Below are 13 crystals that contain zinc. For each, the elastic constant C33, Young's modulus, elastic constant C44 and minimum optical phonon frequency were calculated with PET-OMAD-S, using UPET.

```
crystal             C33 (GPa)  Young's modulus (GPa)  C44 (GPa)  min. optical phonon at Γ (cm⁻¹)
Mg3ZnHg2S6 (P3m1)          94                  45.64         14                               19
NaZn2 (P6/mmm)             32                  49.63         16                               66
Zn2Cd4Se3S3 (P3m1)        106                  50.44         16                               24
Mg2Zn2TeS3 (P3m1)         103                  54.79         18                               45
La2ZnNiS6 (R-3)            83                  57.93         16                               54
MgZn2Se2S (I-4m2)          82                  59.69         27                               60
Zn5Te2Se3 (R3m)           101                  63.64         21                               30
Zn6Cd2SeS7 (P3m1)         131                  71.41         22                               25
ZnSnAs2 (I-42d)            85                  74.78         39                               58
Zn4CdSeS4 (R3m)           135                  74.98         24                               35
Zn2CuAg (P4/mmm)          118                  84.30         74                              105
MgZnCu6 (P4/mmm)          155                 131.07         79                              122
MgZnSi2O6 (R3)            321                 259.52         67                              151
```

On the whole, the Young's modulus is higher where the elastic constant C44 is higher. This is a tendency, not a law. Not every pair follows this. MgZn2Se2S has an elastic constant C44 of 27 GPa, and Zn6Cd2SeS7 one of 22 GPa. The Young's modulus of MgZn2Se2S is lower, however, at 59.69 GPa compared with 71.41 GPa. Of the crystals listed, 7 contain sulfur. Their mean Young's modulus is 59.27 GPa. The mean for the remainder is 110.49 GPa. The Young's modulus reaches its maximum for MgZnSi2O6 and its minimum for Mg3ZnHg2S6. The two values are 259.52 GPa and 45.64 GPa.